Below are the ionisation energy, minimum direct gap and electron affinity of 10 single layers, as calculated using HSE06 in VASP. Structural relaxation was carried out separately, with rev-vdW-DF2, prior to these calculations.

```
crystal,ionisation energy (eV),minimum direct gap (eV),electron affinity (eV)
NiO2,9.820,3.19,6.825
CoIrCl6,7.430,2.59,4.841
BN,6.640,6.12,1.002
SnO,5.996,3.72,2.602
As,5.722,2.83,3.493
BP,5.420,1.38,4.039
GeC,5.264,2.88,2.379
BAs,5.213,1.19,4.019
In2SbCl,4.997,1.71,3.547
BSb,4.738,0.60,4.142
```

Crystals whose minimum direct gap is larger mostly show a higher ionisation energy as well. Compare BN with NiO2: minimum direct gap 6.12 eV against 3.19 eV, ionisation energy 6.640 eV against 9.820 eV. Here the larger minimum direct gap comes with a lower ionisation energy, contrary to the tendency. BN shows the largest minimum direct gap in the table, at 6.12 eV, whilst BSb shows the smallest, at 0.60 eV.